# Calculated mean nearest-neighbour distance and effective hole mass, crystals of space group I-4 that contain arsenic

We calculate mean nearest-neighbour distance and effective hole mass for 8 crystals of space group I-4 that contain arsenic with PBE, running VASP 6.6.1, and list the results below.

| crystal | mean nearest-neighbour distance (Å) | hole mass (mₑ) |
|---|---|---|
| LiZnAsO4 | 1.8075 | 3.362 |
| VBi2AsO8 | 1.8557 | 1.206 |
| Be2SiGeAs4 | 2.3046 | 0.190 |
| Ga5AsP4 | 2.3926 | 0.173 |
| Al5AsP4 | 2.3929 | 0.328 |
| Al4GaAs5 | 2.4822 | 0.196 |
| AlGa4As5 | 2.4848 | 0.079 |
| Al5Sb4As | 2.5981 | 0.175 |

We see a general tendency for a larger mean nearest-neighbour distance to go with a smaller effective hole mass. Not every pair follows the pattern. For Al5AsP4 and Be2SiGeAs4, the mean nearest-neighbour distances are 2.3929 Å and 2.3046 Å, so Al5AsP4 has the larger mean nearest-neighbour distance, yet the effective hole masses are 0.328 mₑ and 0.190 mₑ, and the effective hole mass of Al5AsP4 is the larger one. For the mean nearest-neighbour distance, Al5Sb4As leads the table with 2.5981 Å, and LiZnAsO4 comes last with 1.8075 Å.